Computed minimum direct gaps for a set of crystals that contain indium

Here the calculated minimum direct gaps are shown for 12 crystals that contain indium. The values come from HSEsol calculations carried out in the unnamed plane-wave code. The crystal structures used here were relaxed beforehand with PBE. The mean atomic mass is taken from the formula of each crystal and does not come from the calculations.

| crystal | structure | mean atomic mass (u) | minimum direct gap (eV) |
|---|---|---|---|
| Y3In2N5 | R-3m | 57 | 2.700 |
| InAlN2 | Cm | 42 | 2.149 |
| In2HgS4 | P-42m | 80 | 1.825 |
| InBO3 | R-3c | 35 | 4.705 |
| InCuSe2 | I-42d | 84 | 0.523 |
| KIn2AgSe4 | I-4 | 87 | 1.347 |
| YScInN3 | P3m1 | 48 | 3.125 |
| ScAl2In3N6 | P31m | 44 | 2.236 |
| GaIn3P4 | Cm | 67 | 1.167 |
| YSc2In2N5 | Immm | 48 | 2.003 |
| AlInO3 | R3m | 38 | 3.790 |
| GaIn2P3 | Imm2 | 65 | 1.371 |

The mean atomic mass mostly runs against the minimum direct gap, so that a larger minimum direct gap tends to come with a lower mean atomic mass. One exception is YScInN3 compared with InAlN2: its minimum direct gap is larger, 3.125 eV against 2.149 eV, but its mean atomic mass of 48 u is higher than the 42 u of InAlN2. A similar minimum direct gap does not mean a similar mean atomic mass here. The minimum direct gap is 1.347 eV for KIn2AgSe4 and 1.371 eV for GaIn2P3, while the mean atomic mass is 87 u and 65 u. Looking at the minimum direct gap column, InBO3 comes out on top with 4.705 eV and InCuSe2 at the bottom with 0.523 eV.